This table gives calculated band gaps for 10 crystals of space group I-4m2. The method is r2SCAN, and the program is VASP. The crystal structures had been relaxed with PBE before these calculations. Unlike the other columns, the mean atomic mass comes from the chemical formula, not from the calculations.

| crystal | band gap (eV) | mean atomic mass (u) |
|---|---|---|
| LaGeSn | 0.00 | 110.1 |
| FeCoNi2 | 0.00 | 58.0 |
| TiFePdSi2 | 0.00 | 53.3 |
| HfTiSe4 | 0.00 | 90.4 |
| SiSn | 0.00 | 73.4 |
| ZnCd2S3 | 1.71 | 64.4 |
| Si4GeC5 | 1.73 | 24.5 |
| AlGa2N3 | 2.71 | 34.7 |
| HfGeO4 | 3.32 | 52.5 |
| LaTaSi2O8 | 3.36 | 42.0 |

- With almost equal mean atomic masses (53.3 u and 52.5 u), TiFePdSi2 and HfGeO4 still differ clearly in band gap, at 0.00 eV and 3.32 eV.
- Crystals with a higher mean atomic mass mostly have a smaller band gap.
- Compare ZnCd2S3 with TiFePdSi2: a higher mean atomic mass for ZnCd2S3 (64.4 u against 53.3 u) comes with a larger band gap (1.71 eV against 0.00 eV).